## Maximum shift of a host atom, outward shift of the neighbours and density of states near the Fermi level of selected point defects in crystals that contain tungsten

All values below are calculated results, not measurements: maximum shift of a host atom, outward shift of the neighbours and density of states near the Fermi level of 18 point defects in crystals that contain tungsten, obtained with PBEsol using the unnamed plane-wave code.

| crystal | crystal structure | defect | max. shift of a host atom (Å) | mean outward shift of neighbours (Å) | DOS within 0.4 eV of the Fermi level (states/eV per atom) |
|---|---|---|---|---|---|
| IrWO5 | Amm2 | O vacancy (next to 2 W), cell of 27 atoms | 0.235 | 0.12 | 0.36 |
| Hf4WC5 | R-3m | Hf vacancy (site 1 of 2), cell of 29 atoms | 0.135 | 0.06 | 0.28 |
| W3Mo2N5 | Cm | Mo vacancy (site 1 of 2), cell of 29 atoms | 0.109 | 0.03 | 0.44 |
| W2MoSi4Ge2 | Cm | Si-on-W antisite (next to 10 Si), cell of 27 atoms | 0.100 | 0.03 | 0.31 |
| Ti4Al2WC3 | R3m | Ti vacancy (site 4 of 4), cell of 39 atoms | 0.057 | 0.03 | 0.39 |
| Ti3W3Sb2 | R32 | W vacancy, cell of 31 atoms | 0.097 | 0.01 | 0.69 |
| WMoB | P3m1 | W-on-Mo antisite, cell of 27 atoms | 0.003 | 0.00 | 0.39 |
| WMo8 | I4/mmm | W-on-Mo antisite (next to 8 Mo), cell of 27 atoms | 0.002 | 0.00 | 0.63 |
| V3Al2WC2 | P3m1 | W-on-Al antisite (next to 6 Al and 6 V), cell of 32 atoms | 0.023 | 0.00 | 0.57 |
| WP2 | C2/m | P vacancy (8-fold site), cell of 35 atoms | 0.130 | 0.00 | 0.38 |
| WN | P6_3/mmc | W vacancy (site 2 of 2), cell of 31 atoms | 0.102 | −0.01 | 0.32 |
| Ta4Ru3W | I4/mmm | Ta vacancy, cell of 31 atoms | 0.092 | −0.01 | 0.60 |
| NbW3 | P4/mmm | W vacancy (next to 8 W), cell of 31 atoms | 0.022 | −0.02 | 0.57 |
| W2MoSi6 | C2/m | Si vacancy (next to 5 Si and 5 W), cell of 26 atoms | 0.113 | −0.02 | 0.35 |
| WMoC | P2_12_12 | C vacancy (next to 4 Mo and 2 W), cell of 23 atoms | 0.061 | −0.05 | 0.53 |
| WSiGe | Cm | Ge vacancy (next to 2 Ge, 3 Si and 5 W), cell of 35 atoms | 0.198 | −0.06 | 0.30 |
| Ta2NbAl12W | Pmmm | Al vacancy (site 6 of 6), cell of 31 atoms | 0.138 | −0.06 | 0.25 |
| Ta2WMoP4 | Amm2 | Ta vacancy (site 2 of 2), cell of 23 atoms | 0.110 | −0.09 | 0.35 |

The highest density of states near the Fermi level in the table belongs to the W vacancy in Ti3W3Sb2 (0.69 states/eV per atom), the lowest to the Al vacancy in Ta2NbAl12W (0.25 states/eV per atom). Density of states near the Fermi level and maximum shift of a host atom run against each other here: a higher density of states near the Fermi level mostly comes with a smaller maximum shift of a host atom. Compare the W vacancy in Ti3W3Sb2 with the W-on-Mo antisite in WMoB: density of states near the Fermi level 0.69 states/eV per atom against 0.39 states/eV per atom, so the W vacancy in Ti3W3Sb2 has the higher density of states near the Fermi level. Its maximum shift of a host atom, 0.097 Å, is still larger than the 0.003 Å of the W-on-Mo antisite in WMoB.